**Crystals that contain oxygen: mean nearest-neighbour distance and maximum atomic spin moment**

For 15 crystals that contain oxygen, the mean nearest-neighbour distance and maximum atomic spin moment were calculated with r2SCAN, using VASP 6.6.1, and are collected in the table that follows. It should be kept in mind that the mean atomic mass follows from the formula alone and is not a computed result.

<table>
<tr><th>crystal</th><th>structure</th><th>mean nearest-neighbour distance (Å)</th><th>max. spin moment of an atom (μB)</th><th>mean atomic mass (u)</th></tr>
<tr><td>TiRu2BiO6</td><td>R3</td><td>2.0172</td><td>0.53</td><td>55.50</td></tr>
<tr><td>LiV2O5</td><td>Pmmn</td><td>1.7775</td><td>0.57</td><td>23.60</td></tr>
<tr><td>ZnCuSn2O6</td><td>R3</td><td>2.0240</td><td>0.65</td><td>46.23</td></tr>
<tr><td>TiSbO3</td><td>R3m</td><td>1.9775</td><td>0.85</td><td>43.52</td></tr>
<tr><td>HfTiV2O8</td><td>Pm</td><td>1.8180</td><td>1.05</td><td>38.02</td></tr>
<tr><td>HfVO4</td><td>P-4m2</td><td>1.9689</td><td>1.09</td><td>48.90</td></tr>
<tr><td>ZrHf2V2O10</td><td>R3m</td><td>2.0867</td><td>1.14</td><td>47.34</td></tr>
<tr><td>CaRuO3</td><td>Pnma</td><td>2.0548</td><td>1.45</td><td>37.83</td></tr>
<tr><td>Ni4WMo3O16</td><td>C2</td><td>1.8688</td><td>1.65</td><td>40.10</td></tr>
<tr><td>Sr2NiWO6</td><td>I4/m</td><td>2.0735</td><td>1.69</td><td>51.38</td></tr>
<tr><td>La3VO6</td><td>P-62m</td><td>2.1371</td><td>1.76</td><td>56.37</td></tr>
<tr><td>Cr2NiO4</td><td>spinel</td><td>1.9639</td><td>2.84</td><td>32.38</td></tr>
<tr><td>FeH4Cl2O2</td><td>C2/m</td><td>1.3759</td><td>3.63</td><td>18.09</td></tr>
<tr><td>CaMn2O4</td><td>I4_1/a</td><td>1.9443</td><td>3.68</td><td>30.56</td></tr>
<tr><td>LaMnO3</td><td>Pnma</td><td>2.0766</td><td>3.76</td><td>48.37</td></tr>
</table>

The maximum atomic spin moment ranges from 0.53 μB for TiRu2BiO6 to 3.76 μB for LaMnO3. No clear tendency links the mean atomic mass with the maximum atomic spin moment in this set of crystals.